### Elastic constant C11, bulk modulus and birefringence of crystals of space group I4/mmm

For 7 crystals of space group I4/mmm, the elastic constant C11, bulk modulus and birefringence below were computed with PBE using VASP.

| crystal | C11 (GPa) | bulk modulus (GPa) | birefringence, extraordinary less ordinary index |
|---|---|---|---|
| CsK3I2Br2 | 23.31 | 10.71 | -0.009 |
| Ba2HfO4 | 222.44 | 109.81 | 0.024 |
| SrCa2F6 | 116.42 | 73.54 | 0.002 |
| CsRb3I2Br2 | 22.39 | 9.92 | -0.006 |
| Ba2ZrO4 | 207.23 | 106.28 | 0.028 |
| Ba2SnO4 | 169.40 | 95.40 | 0.024 |
| Na4BrCl3 | 45.95 | 23.04 | 0.000 |

The highest birefringence belongs to Ba2ZrO4 (0.028), the lowest to CsK3I2Br2 (-0.009). Broadly, birefringence and bulk modulus rise together, so a higher birefringence usually means a higher bulk modulus. Compare CsRb3I2Br2 and CsK3I2Br2: the birefringence is -0.006 against -0.009, so higher for CsRb3I2Br2, but the bulk modulus of CsRb3I2Br2, 9.92 GPa, is lower than the 10.71 GPa of CsK3I2Br2. The 3 crystals that contain oxygen average 0.025 in birefringence, the others -0.003.